All values of distance to the site's neighbours and change in volume per atom in this table come from PET-OMat-S+D3(BJ) calculations performed with UPET on 14 point defects in crystals that contain nitrogen.

| crystal | crystal structure | defect | mean distance to neighbours (Å) | change in volume (%) |
|---|---|---|---|---|
| Mg3N2 | P6_3/mmc | C-doped, cell of 70 atoms | 2.0553 | 0.65 |
| AlN | wurtzite | Ir-doped, cell of 48 atoms | 2.0591 | 0.76 |
| Si3N4 | I-43d | 8.33% Al | 1.8622 | 1.70 |
| SiGe5N8 | Pm | Sb-doped, cell of 28 atoms | 1.9699 | 2.47 |
| ScAlGa2N4 | P-42m | Y-doped, cell of 32 atoms | 2.1810 | 1.61 |
| Zn2SiSnN4 | Pc | 25% Al | 1.8932 | 0.55 |
| Mg3VN3 | Cmcm | S-doped, cell of 28 atoms | 2.1716 | 4.51 |
| ScAlN2 | C2/m | 11.1% Cd, +1% biaxial strain in the (11-20) plane | 2.2751 | 1.65 |
| Ge2SnN4 | R3m | Ga-doped, cell of 28 atoms | 2.0105 | 0.71 |
| ScN | rock salt | O-doped, cell of 32 atoms | 2.2713 | −0.16 |
| Sc2GaIn2N5 | R3m | 6.67% C | 2.2603 | 0.67 |
| YScAl2N4 | P2/m | Si-doped, cell of 32 atoms | 2.0576 | −0.94 |
| ScAlInN3 | P3m1 | 8.33% O | 2.2849 | 0.17 |
| Al2PN | P3m1 | Cd-doped, −2% biaxial strain in the (0001) plane, cell of 36 atoms | 2.1906 | 1.59 |

The smallest distance to the site's neighbours is found for Si3N4 with 8.33% Al (1.8622 Å), the largest distance to the site's neighbours for ScAlInN3 with 8.33% O (2.2849 Å). Comparing the distance to the site's neighbours with the change in volume per atom across the table reveals no systematic trend. Splitting the table into the 3 crystals that contain silicon and the rest gives mean values of distance to the site's neighbours of 1.9084 Å and 2.1652 Å, respectively. A similar distance to the site's neighbours does not guarantee a similar change in volume per atom: Y-doped ScAlGa2N4 and S-doped Mg3VN3 have 2.1810 Å and 2.1716 Å, respectively, but 1.61 % and 4.51 %.